Crystals that contain indium: mean nearest-neighbour distance, minimum optical phonon frequency and elastic constant C12

Calculated values of mean nearest-neighbour distance, minimum optical phonon frequency and elastic constant C12 for 11 crystals that contain indium follow. Method: r2SCAN, program: unnamed code.

```
crystal    structure  mean nearest-neighbour distance (Å)  min. optical phonon at Γ (cm⁻¹)  C12 (GPa)
Al3InO6           R3                               1.8921                              183      168.8
ScGa2InO6      P-3m1                               1.9770                              100      159.5
Sc2AlInO6         R3                               1.9792                              171      168.1
ScInO3           R3c                               2.0770                              145      157.2
In2O           Pn-3m                               2.1759                              −86       50.1
Ti3InN4        Pm-3m                               2.1797                              144      166.4
InBP2          P-4m2                               2.1822                              129       33.5
Sc3InC         Pm-3m                               2.4595                              141       42.6
ZnIn2Ag      Heusler                               3.0081                               61       61.7
NaIn2       P6_3/mmc                               3.0487                               41       22.6
InSn       NiAs type                               3.0818                               76       37.7
```

The elastic constant C12 and the minimum optical phonon frequency tend to increase together across the table. Compare In2O with InBP2: elastic constant C12 50.1 GPa and 33.5 GPa, minimum optical phonon frequency −86 cm⁻¹ and 129 cm⁻¹. Here the higher elastic constant C12 comes with the lower minimum optical phonon frequency. Of all entries, Al3InO6 reaches the highest minimum optical phonon frequency (183 cm⁻¹), while In2O has the lowest (−86 cm⁻¹). The table lists imaginary phonon frequencies as negative numbers. Any such entry means the structure is not stable in this form.